Density of states near the Fermi level and work function, films that contain selenium

This table gives 16 films that contain selenium with their density of states near the Fermi level and work function, calculated in VASP 6.6.1 with r2SCAN. Before these runs, each structure was relaxed with PBEsol.

```json
[
  {"crystal": "Cu2GeSe2S(010)", "crystal structure": "Imm2", "film": "11.5 Å", "DOS within 0.2 eV of the Fermi level (states/eV per atom)": 0.158, "work function (eV)": 4.9},
  {"crystal": "CrCuSe2(11-20)", "crystal structure": "R3m", "film": "7.4 Å", "DOS within 0.2 eV of the Fermi level (states/eV per atom)": 0.180, "work function (eV)": 5.0},
  {"crystal": "InAgSe2(100)", "crystal structure": "P4/nmm", "film": "3.9 Å", "DOS within 0.2 eV of the Fermi level (states/eV per atom)": 0.183, "work function (eV)": 4.4},
  {"crystal": "Ba2TiMnSe6(10-10)", "crystal structure": "P-3m1", "film": "12.0 Å", "DOS within 0.2 eV of the Fermi level (states/eV per atom)": 0.242, "work function (eV)": 4.2},
  {"crystal": "GeSb2Se4(11-20)", "crystal structure": "R-3m", "film": "9.7 Å", "DOS within 0.2 eV of the Fermi level (states/eV per atom)": 0.267, "work function (eV)": 5.0},
  {"crystal": "AuSe(010)", "crystal structure": "C2/m", "film": "5.6 Å", "DOS within 0.2 eV of the Fermi level (states/eV per atom)": 0.431, "work function (eV)": 4.8},
  {"crystal": "Pt3TeSe4S(010)", "crystal structure": "Cm", "film": "5.7 Å", "DOS within 0.2 eV of the Fermi level (states/eV per atom)": 0.434, "work function (eV)": 5.5},
  {"crystal": "SbSe3(100)", "crystal structure": "P4/mmm", "film": "11.6 Å", "DOS within 0.2 eV of the Fermi level (states/eV per atom)": 0.497, "work function (eV)": 4.9},
  {"crystal": "CuSe2(010)", "crystal structure": "Pnnm", "film": "15.3 Å", "DOS within 0.2 eV of the Fermi level (states/eV per atom)": 0.512, "work function (eV)": 5.2},
  {"crystal": "NbPSe(100)", "crystal structure": "Immm", "film": "6.9 Å", "DOS within 0.2 eV of the Fermi level (states/eV per atom)": 0.547, "work function (eV)": 4.9},
  {"crystal": "LaSe(110)", "crystal structure": "–", "film": "8 Å, La at the surface", "DOS within 0.2 eV of the Fermi level (states/eV per atom)": 0.568, "work function (eV)": 2.3},
  {"crystal": "NiTeSe(11-20)", "crystal structure": "P3m1", "film": "7.4 Å", "DOS within 0.2 eV of the Fermi level (states/eV per atom)": 0.618, "work function (eV)": 4.9},
  {"crystal": "Pt2Te3Se(010)", "crystal structure": "Cm", "film": "4.0 Å", "DOS within 0.2 eV of the Fermi level (states/eV per atom)": 0.632, "work function (eV)": 4.3},
  {"crystal": "TlNi2Se2(101)", "crystal structure": "I4/mmm", "film": "3.7 Å", "DOS within 0.2 eV of the Fermi level (states/eV per atom)": 0.702, "work function (eV)": 4.5},
  {"crystal": "KNi2Se2(100)", "crystal structure": "I4/mmm", "film": "3.9 Å", "DOS within 0.2 eV of the Fermi level (states/eV per atom)": 0.730, "work function (eV)": 4.5},
  {"crystal": "Pd4Se(001)", "crystal structure": "P-42_1c", "film": "5.6 Å", "DOS within 0.2 eV of the Fermi level (states/eV per atom)": 0.774, "work function (eV)": 5.0}
]
```

No clear relation between work function and density of states near the Fermi level shows in this table. Work function spans from 2.3 eV for LaSe(110) to 5.5 eV for Pt3TeSe4S(010).